The following table reports calculated density, volume per atom, minimum direct gap and effective electron mass for 20 crystals of three elements. The calculations were made with HSE06, and VASP 6.6.1 was used throughout.

```
crystal,structure,density (g/cm³),volume per atom (Å³),minimum direct gap (eV),electron mass (mₑ)
Li3PO4,I-42m,2.5,9.6,8.6,0.61
ScAlO3,R3c,4.1,9.8,6.8,2.51
MgHg2Te3,P3m1,6.4,34.8,0.6,0.05
KNbO3,R3m,4.6,12.9,4.9,0.82
NbRuBi,half-Heusler,11.1,20.2,2.2,0.32
In3As2P,I-4m2,5.3,27.5,0.7,0.04
ZnSiN2,Pna2_1,4.9,10.3,5.2,0.35
Si2N2O,Cmc2_1,2.8,11.9,6.6,0.46
AlCuTe2,I-42d,5.2,27.7,2.2,0.14
Si3Sn3N8,C2,5.5,12.0,2.9,0.29
In2BP3,Imm2,4.6,20.1,1.3,0.34
AlInP2,P3m1,3.7,22.9,2.5,0.35
InBN2,R3m,6.1,10.4,2.1,0.24
Li3BiO4,I-42m,5.1,11.9,3.1,0.55
NbRuP,half-Heusler,7.7,16.1,2.5,0.28
KGaS2,I-42d,2.8,25.4,3.8,0.36
Si3Ge3N8,C2,4.8,10.3,4.8,0.39
Al6AsN5,P31m,3.6,11.9,4.0,0.28
YCuS2,R-3m,3.5,25.5,3.7,0.67
KCdF3,cubic perovskite,4.0,17.4,6.8,0.47
```

The effective electron mass generally increases with the minimum direct gap. Where the minimum direct gap is larger, the effective electron mass is for the most part larger too. Compare ZnSiN2 and Li3BiO4: the minimum direct gap is larger for ZnSiN2 (5.2 eV against 3.1 eV), whereas the effective electron mass of ZnSiN2 is smaller (0.35 mₑ against 0.55 mₑ). This does not follow the tendency. The largest minimum direct gap in the table belongs to Li3PO4 (8.6 eV). The smallest is that of MgHg2Te3 (0.6 eV).